## A comparison of lattice parameter a, elastic constant C11, maximum zone-centre phonon frequency without LO shift and Fermi velocity across crystals with the half-Heusler structure

For 10 crystals with the half-Heusler structure, the lattice parameter a, elastic constant C11, maximum zone-centre phonon frequency without LO shift and Fermi velocity were calculated with LDA using VASP, and the results are gathered in the following table.

<table>
<tr><th>crystal</th><th>a (Å)</th><th>C11 (GPa)</th><th>max. phonon at Γ, no LO shift (cm⁻¹)</th><th>mean Fermi velocity (×10⁵ m/s)</th></tr>
<tr><td>NiPdSi</td><td>5.49</td><td>207</td><td>299.9</td><td>7.213</td></tr>
<tr><td>AlCuRh</td><td>5.57</td><td>174</td><td>291.7</td><td>5.906</td></tr>
<tr><td>MgNiSb</td><td>5.96</td><td>172</td><td>263.4</td><td>7.114</td></tr>
<tr><td>PtMoSi</td><td>5.84</td><td>221</td><td>262.6</td><td>2.574</td></tr>
<tr><td>AlCuAu</td><td>5.76</td><td>142</td><td>253.2</td><td>11.762</td></tr>
<tr><td>AlCuAg</td><td>5.77</td><td>127</td><td>250.6</td><td>11.652</td></tr>
<tr><td>MgPtSb</td><td>6.23</td><td>155</td><td>244.4</td><td>8.167</td></tr>
<tr><td>AlAgGe</td><td>6.07</td><td>87</td><td>229.6</td><td>8.469</td></tr>
<tr><td>MgInGe</td><td>6.53</td><td>50</td><td>180.6</td><td>8.196</td></tr>
<tr><td>LiPbBi</td><td>7.22</td><td>35</td><td>169.6</td><td>5.245</td></tr>
</table>

Looking across the table, the elastic constant C11 is mostly higher where the maximum zone-centre phonon frequency without LO shift is higher, even if this does not hold for every pair of crystals. An exception can be seen in AlCuRh compared with PtMoSi, since AlCuRh has a higher maximum zone-centre phonon frequency without LO shift (291.7 cm⁻¹ as opposed to 262.6 cm⁻¹) but a lower elastic constant C11 (174 GPa as opposed to 221 GPa). Of all the crystals listed, PtMoSi shows the highest elastic constant C11 (221 GPa), while the lowest elastic constant C11 belongs to LiPbBi (35 GPa).